**Calculated density and volume per atom for crystals that contain germanium**

For 7 crystals that contain germanium, density and volume per atom were calculated with revPBE+D3 using SIESTA. The results are listed below. The mean atomic mass is not a calculated result. It follows from the formula.

```
crystal          density (g/cm³)  mean atomic mass (u)  volume per atom (Å³)
In4GeO8 (C2/m)               6.2                  50.8                 13.69
GeO2 (rutile)                5.8                  34.9                  9.92
GeO2 (Pbcn)                  6.0                  34.9                  9.69
Ga4GeO8 (C2/m)               5.4                  36.9                 11.35
GeSn3O8 (Pmmm)               6.3                  46.4                 12.15
Al4GeO8 (C2/m)               3.9                  23.7                 10.08
GeSnO4 (I4_1md)              6.2                  42.6                 11.40
```

Values of volume per atom range from 9.69 Å³ for GeO2 (Pbcn) to 13.69 Å³ for In4GeO8. In most pairs of crystals, the one with the larger volume per atom also has the higher mean atomic mass. Compare Al4GeO8 and GeO2 (Pbcn): Al4GeO8 has the larger volume per atom (10.08 Å³, 9.69 Å³), yet its mean atomic mass of 23.7 u is lower than that of GeO2 (Pbcn), 34.9 u. In the series Al4GeO8 10.08 Å³, Ga4GeO8 11.35 Å³, In4GeO8 13.69 Å³, only one element changes, and volume per atom increases at every step.